**Computed density and minimum optical phonon frequency for a set of crystals of space group P4/mmm that contain oxygen**

We compute the density and minimum optical phonon frequency of 16 crystals of space group P4/mmm that contain oxygen with CHGNet 0.3.0, using the chgnet package, and collect the results in the table below.

```
crystal,density (g/cm³),min. optical phonon at Γ (cm⁻¹)
LuPb2AsO6,9.194,-313.45
FeRuBi2O6,8.864,-259.91
TiAu2MoO6,8.520,-353.51
VPbNO2,8.441,-391.61
BaSrHf2O6,7.737,53.30
Ba2VBiO6,6.838,-261.19
LaGdV2O6,6.778,-156.53
LaPrV2O6,6.428,-127.35
Ba2NbFeO6,6.153,-142.05
Ba2VFeO6,6.037,-272.36
LaYV2O6,5.851,-208.44
LaZr2CuO6,5.612,-137.80
BaSrZr2O6,5.537,-97.39
BaCaMn2O6,5.301,-96.87
Sr2ZrMnO6,5.198,21.72
Ca2TiGeO6,4.344,-29.75
```

The density and the minimum optical phonon frequency run in opposite directions: where the density is higher, the minimum optical phonon frequency is usually lower. One exception is BaSrHf2O6: its density is higher than that of LaYV2O6 (7.737 g/cm³ against 5.851 g/cm³), yet its minimum optical phonon frequency is higher (53.30 cm⁻¹ against −208.44 cm⁻¹). For the 3 entries that contain zirconium, the average density comes to 5.449 g/cm³, while the remaining entries average 6.960 g/cm³. We list imaginary phonon frequencies as negative numbers. Any negative entry therefore indicates that the structure is unstable in the form given.